Crystals of space group P3m1 and their elastic constant C12 and Young's modulus

For 17 crystals of space group P3m1, the table gives elastic constant C12 and Young's modulus. The values come from PBEsol calculations run in VASP. The column of mean atomic mass is taken from the formulas alone.

| crystal | C12 (GPa) | mean atomic mass (u) | Young's modulus (GPa) |
|---|---|---|---|
| TaVN | 127 | 81.97 | 353.8 |
| Al2BSb2As | 46 | 63.87 | 70.8 |
| LaEuO3 | 126 | 67.77 | 119.0 |
| ZnCuO2 | 132 | 40.23 | 86.0 |
| MgSiN2 | 111 | 20.10 | 210.8 |
| SrAlGeH | 38 | 47.06 | 100.0 |
| TaWGe | 112 | 145.81 | 175.0 |
| BaSrHgAs2 | 37 | 115.08 | 47.7 |
| HfNbMo2N4 | 229 | 64.92 | 386.7 |
| Al3CuPt | 93 | 67.91 | 189.4 |
| SrAlSnH | 33 | 58.58 | 80.6 |
| SrAlSiH | 42 | 35.92 | 102.7 |
| Si2GeC3 | 95 | 27.47 | 408.1 |
| InBSb2 | 37 | 92.29 | 57.5 |
| Mg3Te2S | 31 | 60.03 | 35.0 |
| AlAgS2 | 53 | 49.74 | 93.5 |
| Zn2HgTeSe2 | 39 | 102.82 | 55.0 |

Crystals with a higher elastic constant C12 mostly have a higher Young's modulus as well. Compare ZnCuO2 with Al3CuPt. ZnCuO2 has the higher elastic constant C12, 132 GPa against 93 GPa, and still its Young's modulus of 86.0 GPa is lower than the 189.4 GPa of Al3CuPt. A mean elastic constant C12 of 156 GPa holds for the 3 crystals that contain nitrogen, against 65 GPa for the rest. In SrAlSiH 42 GPa, SrAlGeH 38 GPa, SrAlSnH 33 GPa, only one element changes, going down a group, and the elastic constant C12 decreases every time. TaVN and LaEuO3 match closely in elastic constant C12 (127 GPa, 126 GPa) and still differ clearly in Young's modulus (353.8 GPa, 119.0 GPa).